**Computed lattice parameter a and band gap for a set of crystals of space group R-3m that contain arsenic**

Each of the 8 crystals of space group R-3m that contain arsenic in the table has its lattice parameter a and band gap from a calculation with r2SCAN+rVV10, run in VASP.

| crystal | a (Å) | band gap (eV) |
|---|---|---|
| As | 3.76 | 0.000 |
| GaInAs2 | 3.88 | 0.000 |
| HgAsSe2 | 3.95 | 0.000 |
| NaMg2As2 | 4.44 | 0.000 |
| NaAl2As2 | 3.91 | 0.000 |
| NaSn2As2 | 4.01 | 0.000 |
| GeBi2As2I2 | 4.18 | 0.291 |
| K4CdAs2 | 5.74 | 0.948 |

The lattice parameter a and the band gap tend to rise together: a larger lattice parameter a usually comes with a larger band gap. Compare NaMg2As2 with GeBi2As2I2: a larger lattice parameter a for NaMg2As2 (4.44 Å against 4.18 Å) comes with a smaller band gap (0.000 eV against 0.291 eV). The lattice parameter a ranges from 3.76 Å for As to 5.74 Å for K4CdAs2.